## A look at the mean nearest-neighbour distance, density of states near the Fermi level and work function of films that contain carbon

What follows is a table of mean nearest-neighbour distance, density of states near the Fermi level and work function for 9 films that contain carbon, all of it calculated with PBEsol in the unnamed code.

<table>
<tr><th>crystal</th><th>crystal structure</th><th>film</th><th>mean nearest-neighbour distance (Å)</th><th>DOS within 0.2 eV of the Fermi level (states/eV per atom)</th><th>work function (eV)</th></tr>
<tr><td>Zr2Ta3C5(110)</td><td>–</td><td>8 Å, Zr at the surface</td><td>2.17</td><td>0.44</td><td>2.9</td></tr>
<tr><td>Zr3VW2C6(11-20)</td><td>–</td><td>9 Å, V at the surface</td><td>2.11</td><td>0.37</td><td>3.5</td></tr>
<tr><td>Ti4HgPbC2(11-20)</td><td>P-6m2</td><td>4.7 Å</td><td>2.25</td><td>0.74</td><td>3.6</td></tr>
<tr><td>NbW2CN2(100)</td><td>C2</td><td>9.1 Å</td><td>2.11</td><td>0.38</td><td>3.7</td></tr>
<tr><td>Hf2CO(10-10)</td><td>R-3m</td><td>5.6 Å</td><td>2.10</td><td>0.47</td><td>4.1</td></tr>
<tr><td>TaNbC2(11-20)</td><td>P-6m2</td><td>9.3 Å</td><td>2.08</td><td>0.36</td><td>4.2</td></tr>
<tr><td>Ta2WCN2(010)</td><td>Amm2</td><td>8.8 Å</td><td>2.14</td><td>0.47</td><td>4.3</td></tr>
<tr><td>ZrCoBC(100)</td><td>–</td><td>10 Å, Co at the surface</td><td>1.82</td><td>0.51</td><td>4.4</td></tr>
<tr><td>W2C(010)</td><td>Pbcn</td><td>6.0 Å</td><td>2.07</td><td>0.65</td><td>4.5</td></tr>
</table>

Crystals with a larger work function mostly turn out to have a smaller mean nearest-neighbour distance. The tendency does not hold for Ta2WCN2(010) compared with Hf2CO(10-10). Although the work function of Ta2WCN2(010) is larger (4.3 eV against 4.1 eV), its mean nearest-neighbour distance, 2.14 Å, is larger than the 2.10 Å of Hf2CO(10-10). If I sort the table by work function, W2C(010) comes out on top at 4.5 eV and Zr2Ta3C5(110) at the bottom at 2.9 eV. On average, the work function is 3.6 eV for the 3 crystals that contain zirconium and 4.1 eV for the rest.